# Crystals of space group R3 and their calculated density, Young's modulus, elastic constant C33 and elastic constant C12

Calculations with MACE-MPA-0 in MACE supply the density, Young's modulus, elastic constant C33 and elastic constant C12 of 15 crystals of space group R3, and these values make up the table below.

| crystal | density (g/cm³) | Young's modulus (GPa) | C33 (GPa) | C12 (GPa) |
|---|---|---|---|---|
| Al3InO6 | 5.0 | 277.2 | 338.68 | 153.5 |
| VCr3Si4 | 5.2 | 232.6 | 333.22 | 108.6 |
| FeNi2AsO6 | 5.7 | 236.7 | 324.98 | 162.7 |
| FeNi3Si4 | 6.5 | 241.3 | 315.69 | 140.7 |
| CoNi2TeO6 | 6.1 | 180.2 | 283.09 | 133.4 |
| Ru4Si3Sn | 8.8 | 232.7 | 264.90 | 118.3 |
| LuScAlInO6 | 6.5 | 204.5 | 240.98 | 144.9 |
| Ni4Si3Sn | 7.2 | 71.7 | 188.28 | 112.5 |
| LaSc2TiO6 | 4.9 | 133.7 | 173.01 | 120.5 |
| Be4InAu3 | 11.3 | 82.2 | 172.23 | 116.3 |
| NaSn2BiO6 | 7.0 | 146.3 | 155.00 | 97.0 |
| Ga5InAs4P2 | 4.8 | 82.8 | 137.37 | 50.3 |
| NiPbBi2O6 | 9.1 | 102.5 | 105.54 | 114.9 |
| Cr2AlSbSe6 | 5.0 | 60.8 | 73.71 | 27.6 |
| Mg6TeSeS4 | 2.6 | 40.1 | 67.32 | 43.3 |

In this table, the density and the elastic constant C12 show no clear relation to each other. Among these crystals, Be4InAu3 has the highest density and Mg6TeSeS4 the lowest.